**Crystals that contain bismuth: calculated minimum optical phonon frequency and elastic constant C13**

Calculated values of the minimum optical phonon frequency and elastic constant C13 are presented for 17 crystals that contain bismuth. The calculations were carried out with SevenNet at the SevenNet-l3i5 level.

```
crystal     structure  min. optical phonon at Γ (cm⁻¹)  C13 (GPa)
Sc2AlBiO6       P-6m2                          −217.20       87.4
Pd3Bi2Te2        R-3m                           −42.13       56.0
SrAg4Bi2         R-3m                            15.11       18.7
YBiTeSe           R3m                            24.21       31.6
Tl3BiSe3          R3m                            24.89        8.5
BaCd2BiSb        P3m1                            29.17       23.1
Pt4Bi7Sb           R3                            29.68       78.2
Bi3Sb5            R3m                            33.21       32.1
ThBiSe         P4/nmm                            37.36       44.8
Sc2AlBi3        P-6m2                            39.24       43.2
CaMg2Bi2        P-3m1                            45.21       25.6
LaSc2BiO6        P3m1                            47.34       70.0
ScTiBi2O6          R3                            56.84       25.1
Mn3Ni3BiP2        P-6                            63.51       85.6
FeRuBi2O6          R3                            77.65       76.7
Fe2BiSbO6          R3                            90.96       61.5
Li5Bi             R32                           110.23       13.3
```

Across the table, the elastic constant C13 spans from 8.5 GPa in Tl3BiSe3 up to 87.4 GPa in Sc2AlBiO6. The minimum optical phonon frequency and the elastic constant C13 do not appear to be related in any systematic way here. Comparing BaCd2BiSb with Pt4Bi7Sb, the minimum optical phonon frequency is almost unchanged (29.17 cm⁻¹ and 29.68 cm⁻¹), yet the elastic constant C13 separates them clearly, with 23.1 GPa and 78.2 GPa. Where a phonon frequency in the table is negative, it is to be read as imaginary. An imaginary frequency implies that this form of the structure is not stable.